We now look at 14 crystals that contain titanium. Their density, formation energy and mean nearest-neighbour distance, as given below, come from PBEsol calculations carried out in VASP. The mean atomic mass follows from the formula and does not depend on the calculations.

| crystal | density (g/cm³) | formation energy (eV/atom) | mean atomic mass (u) | mean nearest-neighbour distance (Å) |
|---|---|---|---|---|
| TiTaCo3Ru3 (P4mm) | 11.586 | -0.212 | 88.60 | 2.56 |
| TiFe3 (Cu3Au type) | 7.804 | -0.104 | 53.85 | 2.53 |
| TiTaO4 (P-42_1m) | 7.268 | -2.967 | 48.80 | 1.99 |
| HfTi2O6 (P-3m1) | 7.105 | -3.135 | 41.14 | 2.05 |
| CaTiPb2O6 (P4mm) | 7.104 | -2.066 | 59.83 | 2.07 |
| HfTiCuP3 (Pmm2) | 7.080 | -0.787 | 63.80 | 2.51 |
| ZrTiN2 (Cm) | 6.495 | -1.901 | 41.78 | 2.13 |
| ZrTiSi2Ge2 (P2) | 5.943 | -0.586 | 56.75 | 2.60 |
| Zr3TiO8 (Amm2) | 5.767 | -3.390 | 37.46 | 2.01 |
| Ti2Co3Si4 (P-3m1) | 5.208 | -0.481 | 42.76 | 2.32 |
| Ti5Al10Ru (P4mm) | 4.139 | -0.448 | 38.14 | 2.73 |
| TiMnCu2S4 (I-42m) | 4.015 | -0.703 | 44.77 | 2.28 |
| LiTi2N3 (Cmcm) | 3.654 | -1.494 | 24.12 | 1.93 |
| HfTi2Si3O12 (P1) | 3.106 | -3.003 | 30.58 | 1.68 |

Crystals with a larger mean nearest-neighbour distance mostly have a higher formation energy as well, although this is a tendency rather than a strict rule. Not every pair follows this. Although HfTi2O6 has a larger mean nearest-neighbour distance than LiTi2N3 (2.05 Å against 1.93 Å), its formation energy is lower (-3.135 eV/atom against -1.494 eV/atom). The mean nearest-neighbour distance ranges from 1.68 Å for HfTi2Si3O12 up to 2.73 Å for Ti5Al10Ru.